Table of density of states near the Fermi level and distance to the site's neighbours for point defects in crystals that contain molybdenum

The table below lists the density of states near the Fermi level and distance to the site's neighbours of 20 point defects in crystals that contain molybdenum. All values were calculated with PBE in the unnamed code.

```
crystal      crystal structure                             defect  DOS within 0.4 eV of the Fermi level (states/eV per atom)  mean distance to neighbours (Å)
Al2Fe3Mo3C2              P-4m2                           16.7% Cr                                                      0.853                            1.874
ReMoO6                    P4mm          V-doped, cell of 32 atoms                                                      0.171                            1.920
CrMo3N4                  P-3m1          V-doped, cell of 32 atoms                                                      0.490                            2.093
WMoN2                 P6_3/mmc          C-doped, cell of 32 atoms                                                      0.400                            2.175
TaW2Mo2N5                P-6m2                               5% C                                                      0.486                            2.193
W2MoN3                    P3m1                           6.25% Zr                                                      0.666                            2.195
NbMoN2                   P-6m2                              25% C                                                      0.296                            2.219
Ta3Mo3N4                  P4mm                              25% O                                                      0.346                            2.234
TaMoCN                    P3m1          W-doped, cell of 32 atoms                                                      0.335                            2.241
HfMoC2                   P-3m1         Nb-doped, cell of 36 atoms                                                      0.467                            2.308
Mo3B                      Cmcm          N-doped, cell of 24 atoms                                                      0.671                            2.323
TaWMoP3                   P3m1          C-doped, cell of 24 atoms                                                      0.398                            2.367
Zr2NbMoC4                 C2/m         Si-doped, cell of 32 atoms                                                      0.356                            2.532
FeMoAs2                 Pmn2_1                            12.5% W                                                      0.688                            2.559
TaMoSe4                      –  As-doped, sheet, cell of 36 atoms                                                      0.516                            2.587
TiMoSi                    Ima2         Ga-doped, cell of 24 atoms                                                      0.780                            2.595
WMo4                      C2/m                           6.25% Ta                                                      0.557                            2.764
Al2Mo                     Cmmm         Ga-doped, cell of 54 atoms                                                      0.666                            2.778
Al10WMo                   P312         Cd-doped, cell of 48 atoms                                                      0.202                            2.843
WMoTe4                       –  In-doped, sheet, cell of 36 atoms                                                      0.336                            3.072
```

In the density of states near the Fermi level column, the top value is found for Al2Fe3Mo3C2 with 16.7% Cr and the bottom value for V-doped ReMoO6, 0.853 states/eV per atom and 0.171 states/eV per atom respectively. In these data the distance to the site's neighbours does not follow the density of states near the Fermi level in any evident way. Although W-doped TaMoCN (0.335 states/eV per atom) and In-doped WMoTe4 (0.336 states/eV per atom) hardly differ in density of states near the Fermi level, the distance to the site's neighbours is 2.241 Å for the first and 3.072 Å for the second.